## Change in volume per atom and density of states near the Fermi level for a set of point defects in crystals that contain gold

The entries in the table are the change in volume per atom and density of states near the Fermi level of 15 point defects in crystals that contain gold, computed with PBE in VASP.

```
crystal     crystal structure                      defect  change in volume (%)  DOS within 0.4 eV of the Fermi level (states/eV per atom)
Ag2Au               CdI2 type                      25% In                   6.1                                                       0.30
Be5Au                   F-43m                     2.5% Si                   1.8                                                       0.17
Mg3Au                P6_3/mmc  Hg-doped, cell of 32 atoms                   1.0                                                       0.29
ZnAu3                    Cmce                    4.17% In                   1.0                                                       0.26
CuAu2Sn3                P-3m1                    16.7% Sb                   0.5                                                       0.39
Mg2Zn2AgAu              P-6m2  Al-doped, cell of 36 atoms                   0.4                                                       0.27
YZn4Au                 P6/mmm                    16.7% Ag                   0.3                                                       0.41
AuPtSn2                 P-3m1  In-doped, cell of 36 atoms                  -0.2                                                       0.42
Cu5AuSn6                P-3m1                    5.56% In                  -0.3                                                       0.35
Tl2Au                  I4/mcm                      25% Pb                  -0.7                                                       0.43
LuInAu2               Heusler                    12.5% Al                  -1.0                                                       0.37
Au4SnBi                    R3  In-doped, cell of 24 atoms                  -1.1                                                       0.35
Au                        fcc  Ni-doped, cell of 27 atoms                  -1.4                                                       0.34
YCu4Au                  F-43m  Hf-doped, cell of 24 atoms                  -1.9                                                       0.47
Hf2Au                  I4/mmm                      25% Nb                  -3.0                                                       0.82
```

If the crystals are compared in pairs, the one with the higher density of states near the Fermi level mostly has the smaller change in volume per atom. YZn4Au with 16.7% Ag and Ni-doped Au show that the rule can fail. The density of states near the Fermi level is higher for YZn4Au with 16.7% Ag (0.41 states/eV per atom) than for Ni-doped Au (0.34 states/eV per atom), whereas the change in volume per atom is larger for YZn4Au with 16.7% Ag (0.3 %) than for Ni-doped Au (-1.4 %).